**Point defects in crystals that contain indium compared by substitution energy, change in volume per atom and density of states near the Fermi level**

The table lists substitution energy, change in volume per atom and density of states near the Fermi level for 11 point defects in crystals that contain indium. All values were calculated with HSE06 in the unnamed plane-wave code.

| crystal | crystal structure | defect | substitution energy (eV) | change in volume (%) | DOS within 0.4 eV of the Fermi level (states/eV per atom) |
|---|---|---|---|---|---|
| InRh | CsCl type | Mg-doped, cell of 32 atoms | -0.8 | -0.62 | 0.3 |
| InP | rock salt | Al-doped, cell of 32 atoms | -0.5 | -1.30 | 0.4 |
| La4InTe3 | I4/mmm | Ga-doped, cell of 32 atoms | -0.2 | -0.72 | 0.3 |
| In2Ag | I4/mcm | Cu-doped, cell of 24 atoms | 0.1 | -1.49 | 0.3 |
| In7Sb2As5 | C2/m | Sn-doped, cell of 28 atoms | 0.2 | 0.17 | 0.4 |
| In | I4/mmm | Ni-doped, cell of 32 atoms | 0.5 | -1.40 | 0.4 |
| InPd3 | I4/mmm | Pb-doped, cell of 32 atoms | 0.7 | 0.53 | 0.3 |
| In3Pd2 | P-3m1 | Pb-doped, cell of 30 atoms | 0.9 | 0.87 | 0.2 |
| Ti3In | P6_3/mmc | Cd-doped, cell of 24 atoms | 1.0 | -0.06 | 0.7 |
| Zr3InN2 | P6_3/mmc | S-doped, cell of 36 atoms | 1.3 | 2.17 | 0.3 |
| Hf4InN3 | P6_3/mmc | P-doped, cell of 48 atoms | 2.4 | 1.92 | 0.2 |

As a rule, a larger change in volume per atom goes with a higher substitution energy. Some crystals may not follow it. Not every crystal fits. Mg-doped InRh has a larger change in volume per atom than Cu-doped In2Ag (-0.62 % against -1.49 %), but a lower substitution energy (-0.8 eV against 0.1 eV). Compare the two ends. S-doped Zr3InN2 shows the largest change in volume per atom, 2.17 %. Cu-doped In2Ag shows the smallest change in volume per atom, -1.49 %. Neutral defects are considered. Atoms are exchanged with the pure elements when the energies are computed.